The 7 point defects in crystals that contain titanium in the following table were each treated with r2SCAN in VASP 6.6.1, and the table shows the calculated outward shift of the neighbours and gap between filled and empty levels.

| crystal | crystal structure | defect | mean outward shift of neighbours (Å) | gap between filled and empty levels (eV) |
|---|---|---|---|---|
| TiCd2SnO6 | R3 | Ti vacancy, cell of 39 atoms | 0.249 | 0.000 |
| HfTiO4 | I-4m2 | Hf vacancy, cell of 29 atoms | 0.173 | 0.256 |
| TiSiC2 | P3m1 | Ti-on-Si antisite (site 1 of 2), cell of 32 atoms | 0.097 | 1.262 |
| ZrTi2Pb3O9 | Pm | Zr-on-Ti antisite (5-fold site), cell of 30 atoms | 0.099 | 2.650 |
| Ba2TiSnO6 | Fm-3m | Sn-on-Ti antisite, cell of 40 atoms | 0.053 | 3.107 |
| ZrTi2GeO8 | Pm | Ge-on-Ti antisite (site 2 of 2), cell of 24 atoms | -0.061 | 3.616 |
| Zr2HfTiO8 | I-4 | Hf-on-Zr antisite (8-fold site), cell of 24 atoms | -0.017 | 3.816 |

- The Ti vacancy in TiCd2SnO6 has the largest outward shift of the neighbours in the table, at 0.249 Å, whereas the smallest outward shift of the neighbours belongs to the Ge-on-Ti antisite in ZrTi2GeO8, at -0.061 Å.
- The outward shift of the neighbours and the gap between filled and empty levels broadly move in opposite directions. A crystal with a larger outward shift of the neighbours will usually have a smaller gap between filled and empty levels, though not always.
- Compare the Zr-on-Ti antisite in ZrTi2Pb3O9 with the Ti-on-Si antisite in TiSiC2: the Zr-on-Ti antisite in ZrTi2Pb3O9 has the larger outward shift of the neighbours (0.099 Å against 0.097 Å) but the larger gap between filled and empty levels (2.650 eV against 1.262 eV).
- Of the crystals in the table, 3 contain zirconium. Their mean outward shift of the neighbours is 0.007 Å, whereas that of the rest is 0.143 Å.